Listed below are 16 crystals of three elements with their effective hole mass and density. All values were calculated with PBEsol, using VASP.

| crystal | structure | hole mass (mₑ) | density (g/cm³) |
|---|---|---|---|
| Cs3Bi7Se12 | Cm | 0.3 | 6.522 |
| In2BiSe4 | P4/nnc | 0.6 | 6.050 |
| SnSiO4 | Pmmm | 1.6 | 5.750 |
| Zn5Te4Se | I-4m2 | 0.2 | 5.680 |
| LaNbSe4 | I4_1/a | 0.8 | 5.511 |
| LaScO3 | R32 | 1.4 | 5.459 |
| Ga5Sb4P | I-4 | 0.1 | 5.411 |
| Sc4InN5 | R-3m | 0.4 | 5.280 |
| Zr3HfS8 | P1 | 0.4 | 4.968 |
| MgZn4Se5 | R3m | 0.3 | 4.884 |
| Al3GaSb4 | P3m1 | 0.1 | 4.543 |
| CdCS3 | R-3c | 0.9 | 3.740 |
| ScB4N5 | R3m | 0.7 | 3.668 |
| BaMg2P2 | P-3m1 | 0.3 | 3.361 |
| Rb4ZnP2 | R-3m | 1.8 | 2.997 |
| Li5BrCl4 | R-3m | 0.8 | 2.516 |

The density ranges from 2.516 g/cm³ for Li5BrCl4 to 6.522 g/cm³ for Cs3Bi7Se12. There is no clear relation between the effective hole mass and the density in this table. The 5 crystals that contain selenium have a mean density of 5.729 g/cm³. The others average 4.336 g/cm³.